This table lists the mean nearest-neighbour distance, electron affinity, band gap and surface energy of 15 films with (100) faces that contain arsenic, which I calculated with PBE in GPAW.

| crystal | crystal structure | film | mean nearest-neighbour distance (Å) | electron affinity (eV) | band gap (eV) | surface energy (J/m²) |
|---|---|---|---|---|---|---|
| Na3AsSe4(100) | P-42_1c | 18.6 Å | 2.60 | 4.8 | 0.712 | 0.206 |
| CdPb2As2(100) | Cmc2_1 | 9.0 Å | 2.81 | 3.9 | 0.365 | 0.368 |
| Ga3Sb2As(100) | Imm2 | 4.3 Å | 2.52 | 3.9 | 1.093 | 0.373 |
| AlIn2SbAs2(100) | Imm2 | 4.4 Å | 2.57 | 3.8 | 1.296 | 0.380 |
| In5As2P3(100) | Imm2 | 4.3 Å | 2.54 | 3.6 | 1.712 | 0.426 |
| AlIn2As3(100) | I-4m2 | 4.3 Å | 2.53 | 3.6 | 1.552 | 0.429 |
| Ga2AsP(100) | Pmn2_1 | 3.9 Å | 2.37 | 3.7 | 1.752 | 0.495 |
| Al2Ga3As5(100) | Imm2 | 4.1 Å | 2.43 | 3.6 | 1.770 | 0.500 |
| AlIn2AsP2(100) | Imm2 | 8.3 Å | 2.45 | 3.9 | 1.452 | 0.614 |
| Ga5Sb2As3(100) | C2 | 9.4 Å | 2.56 | 3.7 | 0.832 | 0.693 |
| GaB2As3(100) | Imm2 | 7.2 Å | 2.13 | 4.5 | 0.501 | 0.781 |
| YZnAsO(100) | P4/nmm | 7.9 Å | 2.31 | 2.7 | 0.948 | 0.838 |
| Al2AsP(100) | P-4m2 | 6.0 Å | 2.40 | 5.1 | 0.363 | 0.847 |
| AlGa4As5(100) | I-4 | 18.2 Å | 2.50 | 3.6 | 0.824 | 0.881 |
| Al2B3As5(100) | C2 | 8.2 Å | 2.19 | 3.8 | 0.759 | 1.260 |

In this table Al2B3As5(100) reaches the highest surface energy, 1.260 J/m², while Na3AsSe4(100) has the lowest surface energy, 0.206 J/m². The surface energy and the mean nearest-neighbour distance tend to run against each other: where the surface energy is higher, the mean nearest-neighbour distance is mostly smaller. AlGa4As5(100) has a higher surface energy than Ga2AsP(100) (0.881 J/m² against 0.495 J/m²), yet its mean nearest-neighbour distance is larger (2.50 Å against 2.37 Å).